Work function and density of states near the Fermi level of films that contain nickel

The table lists the work function and density of states near the Fermi level of 9 films that contain nickel. All values were calculated with r2SCAN in VASP 6.6.1. All structures were first relaxed. This was done with PBE.

| crystal | crystal structure | film | work function (eV) | DOS within 0.2 eV of the Fermi level (states/eV per atom) |
|---|---|---|---|---|
| Al3Ni2(0001) | P-3m1 | 9.8 Å | 4.122 | 0.2 |
| TaNiSi2(100) | Pmn2_1 | 6.1 Å | 4.502 | 0.5 |
| NiPd2RuGe2(001) | P-4m2 | 19.5 Å | 4.654 | 0.8 |
| Ni2Si(100) | Pnma | 10.0 Å | 4.699 | 0.5 |
| Al2NiCu(110) | P4/mmm | 6.2 Å | 4.728 | 0.4 |
| NiPdSiGe(110) | Pmm2 | 9.4 Å | 4.740 | 0.3 |
| CoNi2Si6(001) | Immm | 22.9 Å | 4.882 | 0.2 |
| NiPtSi2(100) | Pmn2_1 | 10.6 Å | 4.962 | 0.3 |
| NiSb(10-10) | NiAs type | 3.4 Å | 5.051 | 1.1 |

Now group the crystals. Those that contain silicon number 5. Their density of states near the Fermi level averages 0.4 states/eV per atom, against 0.6 states/eV per atom for the others. Is the density of states near the Fermi level related to the work function here? The table shows no clear link.